The table below lists the electron affinity, ionisation energy and minimum direct gap of 9 films with (11-20) faces, all calculated with HSE06 in VASP. Before these calculations, the structures were relaxed with PBEsol, which is a different method from the one used for the values here.

```
crystal          crystal structure             film  electron affinity (eV)  ionisation energy (eV)  minimum direct gap (eV)
YAlO3(11-20)                  R-3c           10.5 Å                     2.0                    7.65                    5.665
LiNbO3(11-20)                  R3c            5.1 Å                     2.4                    7.38                    4.995
CaCdAsBr(11-20)              P-6m2            9.6 Å                     2.7                    4.90                    2.184
Pb2SeS(11-20)                 R-3m            8.5 Å                     3.2                    5.03                    1.821
AlGaSbAs(11-20)               P3m1            8.4 Å                     3.7                    5.45                    1.911
NaSnN(11-20)                P6_3mc            6.6 Å                     2.4                    3.79                    1.357
SiGe(11-20)               wurtzite  7.8 Å, H-capped                     2.8                    5.20                    2.859
PbS(11-20)               NiAs type            8.1 Å                     3.3                    4.76                    1.633
Si3Ge(11-20)                   R3m  7.8 Å, H-capped                     3.2                    5.10                    1.866
```

The ionisation energy and the minimum direct gap mostly move together in this table, with a higher ionisation energy usually meaning a larger minimum direct gap. Compare Si3Ge(11-20) with CaCdAsBr(11-20): the ionisation energy is 5.10 eV for Si3Ge(11-20) and 4.90 eV for CaCdAsBr(11-20), so Si3Ge(11-20) has the higher ionisation energy. Even so, its minimum direct gap of 1.866 eV is smaller than the 2.184 eV of CaCdAsBr(11-20). Of the crystals in the table, YAlO3(11-20) has the largest minimum direct gap (5.665 eV) and NaSnN(11-20) the smallest minimum direct gap (1.357 eV).